## Results for sheets that contain antimony: minimum direct gap and electron affinity

Calculated minimum direct gap and electron affinity are given for 14 sheets that contain antimony. The calculations used PBEsol and were run in VASP 6.6.1.

```
crystal     minimum direct gap (eV)  electron affinity (eV)
SrSbSe2Cl                       0.4                    5.10
GeBiSbSe4                       0.9                    4.84
BiSbN2F2                        2.1                    4.60
KSbTeSe                         0.6                    4.50
Bi2Sb2Te5S                      1.0                    4.46
SbCl3                           2.8                    4.30
NaSbTeSe                        0.5                    4.29
LiSbTeSe                        0.2                    4.25
BSb                             0.3                    4.25
BiSbBr6                         2.6                    4.20
AlBSb2                          1.0                    4.19
Sb2PICl2                        1.1                    4.09
SbP                             0.3                    3.75
Ge3Sb2O9                        4.1                    2.37
```

In this table the minimum direct gap is largest for Ge3Sb2O9 and smallest for LiSbTeSe, with values of 4.1 eV and 0.2 eV. In these data the electron affinity is not a useful indicator of the minimum direct gap. The mean minimum direct gap is 0.5 eV over the 5 crystals that contain selenium and 1.7 eV over all other entries.